The table below lists the mean nearest-neighbour distance, effective electron mass and minimum direct gap of 10 crystals that contain arsenic, all calculated with PBE+D4 in CP2K 2026.2.

| crystal | structure | mean nearest-neighbour distance (Å) | electron mass (mₑ) | minimum direct gap (eV) |
|---|---|---|---|---|
| BAs | zinc blende | 2.0660 | 0.287 | 3.3 |
| Ga4AsP3 | P-43m | 2.3761 | 0.163 | 1.3 |
| AlGa2As2P | Imm2 | 2.4146 | 0.088 | 1.1 |
| Al2Ga2As3P | Cm | 2.4087 | 0.091 | 1.1 |
| Al4As2PN | I-4 | 2.1221 | 0.224 | 1.0 |
| Al3SbAs2 | Cm | 2.4891 | 0.112 | 0.8 |
| AlGa7As7P | Cm | 2.4329 | 0.051 | 0.6 |
| AlGa2SbAs2 | Imm2 | 2.5061 | 0.037 | 0.4 |
| GaAs | zinc blende | 2.4606 | 0.022 | 0.4 |
| In5AsP4 | I-4m2 | 2.5719 | 0.028 | 0.3 |

On the whole, minimum direct gap and effective electron mass go together here: where the minimum direct gap is larger, the effective electron mass is usually larger too. Exceptions exist. Take AlGa2As2P: its minimum direct gap, 1.1 eV, is larger than that of Al3SbAs2, 0.8 eV. Yet its effective electron mass, 0.088 mₑ, is smaller than that of Al3SbAs2, 0.112 mₑ. For effective electron mass, the extremes are BAs (0.287 mₑ), with the largest value, and GaAs (0.022 mₑ), with the smallest value. Whether every one of these crystals can be synthesised is not something these calculations answer, and a few are purely hypothetical.